We ran PBEsol calculations in GPAW on 10 crystals of space group P3m1, and what you see in the table are the resulting transverse speed of sound, Poisson's ratio and effective hole mass.

```
crystal,transverse speed of sound (km/s),Poisson's ratio,hole mass (mₑ)
Al2InAs3,2.788,0.2784,0.18
B3BiSbAs,3.473,0.1804,0.20
Zn2TeSe,2.132,0.3051,0.21
MgZnCdTe3,1.728,0.3382,0.23
Ge2PbC3,3.674,0.2166,0.26
MgZn2SeS2,2.512,0.3361,0.34
InAlN2,3.638,0.3072,0.40
MgZnCdS3,2.381,0.3521,0.46
Mg4TeSe3,1.963,0.3633,0.50
LuYO3,2.474,0.3580,0.87
```

A crystal with a higher Poisson's ratio here usually also has a larger effective hole mass, though it isn't a strict rule. Not every crystal fits, though. Zn2TeSe has a Poisson's ratio of 0.3051 against 0.2166 for Ge2PbC3, but its effective hole mass, at 0.21 mₑ, is smaller than the 0.26 mₑ of Ge2PbC3.

We can write down one more exception with MgZnCdTe3 and InAlN2. The Poisson's ratio is higher for MgZnCdTe3, 0.3382 compared with 0.3072 for InAlN2. For effective hole mass, though, the value of MgZnCdTe3, 0.23 mₑ, is smaller than the value of InAlN2, 0.40 mₑ. Among these crystals, LuYO3 has the largest effective hole mass, 0.87 mₑ, while Al2InAs3 has the smallest, 0.18 mₑ.